The calculations used PBE in VASP and cover 11 films that contain germanium. For each, the table gives the ionisation energy and band gap. Before these calculations, the structures were relaxed with LDA, which is a different method.

```
crystal            crystal structure             film  ionisation energy (eV)  band gap (eV)
Ge2SiN4(010)                  P2_1/m            7.5 Å                     5.8           1.02
Ge5Te4S(010)                      Cm            6.1 Å                     4.6           0.41
MgGeO3(11-20)                    R-3            4.9 Å                     6.8           2.81
BaZrGe2(100)                  Pmn2_1            3.9 Å                     2.7           0.16
SiGe2C(11-20)                    R3m            3.5 Å                     4.8           0.71
Si2Ge3Sn(11-20)                 P3m1  8.0 Å, H-capped                     4.5           1.16
Ge2SnTe2Se(11-20)               P3m1            4.1 Å                     4.5           0.64
SiGe2Sn(11-20)                  P3m1  4.1 Å, H-capped                     5.4           2.61
Zn2GeS4(101)                   I-42m           14.0 Å                     6.2           2.57
Cs2GeCl6(111)                  Fm-3m            5.7 Å                     6.5           2.54
GeO2(0001)                    P3_121            9.4 Å                     8.1           2.97
```

The band gap mostly increases with the ionisation energy, so a higher ionisation energy usually means a larger band gap. SiGe2C(11-20) and Si2Ge3Sn(11-20) run against this tendency. SiGe2C(11-20) has the higher ionisation energy of the two (4.8 eV against 4.5 eV), yet its band gap is smaller (0.71 eV against 1.16 eV).